## Table of Fermi velocities for crystals of two elements

This table gives Fermi velocities for 16 crystals of two elements. The values are not measured. They were calculated with PBE, using CP2K. The structures used here are not relaxed with the same method. They were relaxed earlier with PBEsol. The column with the mean atomic mass was not calculated. It is obtained from the formula of each crystal.

| crystal | structure | mean Fermi velocity (×10⁵ m/s) | mean atomic mass (u) |
|---|---|---|---|
| AlHg3 | I4/mmm | 12.5 | 157.2 |
| In2Pt | antifluorite | 11.5 | 141.6 |
| CuAu | Pmmn | 10.4 | 130.3 |
| WMo | Cmmm | 7.8 | 139.9 |
| YGa2 | P6/mmm | 6.5 | 76.1 |
| NiMo3 | Cu3Au type | 5.5 | 86.6 |
| Ta2Mo | I4/mmm | 5.1 | 152.6 |
| Cs2Rb | Fmmm | 5.0 | 117.1 |
| TaC | WC type | 3.7 | 96.5 |
| Ti2O | CdI2 type | 3.7 | 37.2 |
| CuRh | P-3m1 | 3.4 | 83.2 |
| FeW3 | Fm-3m | 3.1 | 151.8 |
| AlCo3 | P-6m2 | 3.1 | 50.9 |
| TiSi | NiAs type | 3.0 | 38.0 |
| LiTi2 | I4/mmm | 3.0 | 34.2 |
| TiV | WC type | 2.5 | 49.4 |

The highest Fermi velocity in the table belongs to AlHg3 (12.5 ×10⁵ m/s), and the lowest to TiV (2.5 ×10⁵ m/s). When the crystals are compared by Fermi velocity, those with a higher Fermi velocity mostly also have a higher mean atomic mass. The tendency does not hold for YGa2 and FeW3. For YGa2, the Fermi velocity is 6.5 ×10⁵ m/s and the mean atomic mass is 76.1 u. For FeW3, they are 3.1 ×10⁵ m/s and 151.8 u. So YGa2 has the higher Fermi velocity but the lower mean atomic mass. For the 4 crystals that contain titanium, the mean Fermi velocity is 3.0 ×10⁵ m/s, compared with 6.5 ×10⁵ m/s for the others.